The density and volume per atom shown for the following 15 crystals that contain oxygen were obtained by calculation, with PBE as the method and VASP 6.6.1 as the code. The column for mean atomic mass needs no calculation, since the formula determines it.

```
crystal  structure  density (g/cm³)  volume per atom (Å³)  mean atomic mass (u)
Sn3Te2O       P6mm             5.22                 33.28                104.55
In3O2        Pm-3m             5.67                 22.04                 75.29
AlO       wurtzite             1.79                 19.94                 21.49
PbHBrO        Pnma             6.37                 19.81                 76.03
LaNbO       P4/nmm             7.53                 18.21                 82.61
InSbO2          Cm             6.75                 16.51                 67.14
GaO2           R3m             4.17                 13.50                 33.91
Hf2TaO3      P-4m2            12.35                 13.13                 97.65
SrTi2O4       Cmcm             5.05                 11.62                 35.34
Mg2O3         R-3c             2.88                 11.13                 19.32
NbNO3         R-3c             4.83                 10.64                 30.98
Al2O3          R-3             3.68                  9.20                 20.39
ZrSi2O6     I4/mmm             4.90                  9.16                 27.04
LiAl2O3        R32             3.36                  8.96                 18.15
SiO3         Im-3m             3.71                  8.51                 19.02
```

The density is highest for Hf2TaO3 and lowest for AlO, with values of 12.35 g/cm³ and 1.79 g/cm³. Crystals with a higher mean atomic mass tend to have a higher density as well. The trend does not hold for Sn3Te2O and InSbO2. Although Sn3Te2O has a higher mean atomic mass (104.55 u versus 67.14 u), its density is lower, at 5.22 g/cm³ compared with 6.75 g/cm³. Sn3Te2O has heavier atoms than InSbO2, yet it is less dense. This is explained by its volume per atom of 33.28 Å³, compared with 16.51 Å³, as density is mass over volume per atom. On average, the density is 2.94 g/cm³ for the 3 crystals that contain aluminium, and 5.79 g/cm³ for the rest.